**Effective hole mass and band gap in crystals that contain yttrium, calculated values**

The table lists effective hole mass and band gap for 9 crystals that contain yttrium. All values were calculated with LAK in VASP 6.6.1. The calculations use structures relaxed beforehand with r2SCAN.

| crystal | hole mass (mₑ) | band gap (eV) |
|---|---|---|
| YScTaNbO8 (P2) | 2.1 | 4.269 |
| LaYSc2O6 (P-3m1) | 1.7 | 3.769 |
| Y2Al3B3N8 (Pm) | 1.5 | 1.989 |
| LuYAl2O6 (P2_1/c) | 1.3 | 3.727 |
| LaLuY2O6 (Pm) | 1.2 | 4.525 |
| YScIn2N4 (Pm) | 0.7 | 1.882 |
| KYS2 (R-3m) | 0.6 | 2.974 |
| YScN2 (P4/nmm) | 0.4 | 0.658 |
| Y3Sc4N7 (Cm) | 0.4 | 0.677 |

There is a tendency here. Crystals with a larger band gap usually have a larger effective hole mass. Compare LaLuY2O6 with LaYSc2O6. LaLuY2O6 has the larger band gap (4.525 eV against 3.769 eV), but its effective hole mass is smaller (1.2 mₑ against 1.7 mₑ). Split the table by whether the crystals contain nitrogen. The 4 that do have a mean band gap of 1.302 eV. The others average 3.853 eV. Not every crystal here is known to be makeable. Some are only hypothetical.